Using VASP and PBE, we determined the formation energy, minimum direct gap and mean nearest-neighbour distance of 10 crystals of space group Pm. The table summarizes these results. The column for mean atomic mass followed from the composition alone and did not depend on the calculations.

| crystal | formation energy (eV/atom) | minimum direct gap (eV) | mean nearest-neighbour distance (Å) | mean atomic mass (u) |
|---|---|---|---|---|
| Sn2CN4 | 0.7464 | 0.212 | 1.778 | 43.6 |
| ZrSiGeN4 | -0.7345 | 1.945 | 1.824 | 35.4 |
| ZrSiC2 | -0.1391 | 0.579 | 1.978 | 35.8 |
| ScIn3N4 | -0.3367 | 0.659 | 2.147 | 55.7 |
| SrZrHfPbO6 | -2.9362 | 3.354 | 2.161 | 66.1 |
| AlIn3As3P | -0.2958 | 0.162 | 2.538 | 78.4 |
| Mn2ZnCdSe4 | -0.5197 | 0.855 | 2.539 | 75.4 |
| Al5GaSb4AsP | -0.2504 | 0.463 | 2.546 | 66.5 |
| Mg3Zn2CdTe6 | -0.6535 | 1.182 | 2.749 | 90.1 |
| Hg3PbTe2Se2 | -0.1981 | 0.261 | 2.780 | 152.8 |

Of the crystals listed, Hg3PbTe2Se2 had the largest mean nearest-neighbour distance (2.780 Å) and Sn2CN4 the smallest (1.778 Å). In general, a larger mean nearest-neighbour distance went together with a higher mean atomic mass, although not in every case.

One deviation concerned Al5GaSb4AsP and AlIn3As3P. Although Al5GaSb4AsP had the larger mean nearest-neighbour distance, with 2.546 Å against 2.538 Å, its mean atomic mass (66.5 u) was lower than that of AlIn3As3P (78.4 u). The crystals Mg3Zn2CdTe6 and Hg3PbTe2Se2 had nearly the same mean nearest-neighbour distance (2.749 Å and 2.780 Å) but clearly different values of mean atomic mass (90.1 u and 152.8 u).